The table below lists the densities of 14 crystals that contain tin, calculated with MACE-MPA-0 in MACE. The column for mean atomic mass requires no calculation, since it is determined by the chemical formula.

| crystal | density (g/cm³) | mean atomic mass (u) |
|---|---|---|
| ZrHfGeSnO6 (R3m) | 6.161 | 56 |
| SnPb (CsCl type) | 9.144 | 163 |
| CdCu2SnO4 (C2/m) | 5.943 | 53 |
| Ni3Cu2Sn2 (C2/m) | 7.896 | 77 |
| SnPb (I-4m2) | 8.793 | 163 |
| Ba2TiSnO6 (Fm-3m) | 6.480 | 54 |
| Hf2SiSnO8 (P-1) | 8.361 | 53 |
| HfSnPb2O6 (I4/m) | 9.543 | 81 |
| NiCu2Sn (Pm) | 9.135 | 76 |
| CuAu2Sn3 (P6_3/mmc) | 10.080 | 136 |
| Hf4Cd3SnO12 (Im-3) | 8.631 | 68 |
| HfRuSn2O6 (Fm-3m) | 7.584 | 61 |
| Cd2GeSnAsP3 (Cm) | 4.764 | 73 |
| KLaHfSnO6 (F-43m) | 6.879 | 57 |

Crystals with a higher density tend to have a higher mean atomic mass as well, although the relation is not strict. A counterexample is provided by Hf2SiSnO8 and Cd2GeSnAsP3. The former has the higher density, 8.361 g/cm³ as opposed to 4.764 g/cm³, but the lower mean atomic mass, 53 u as opposed to 73 u. Cd2GeSnAsP3 has the heavier atoms, yet it is less dense than Hf2SiSnO8. Its atoms take up more room (25.446 Å³ against 10.456 Å³ per atom), and that accounts for the difference in density.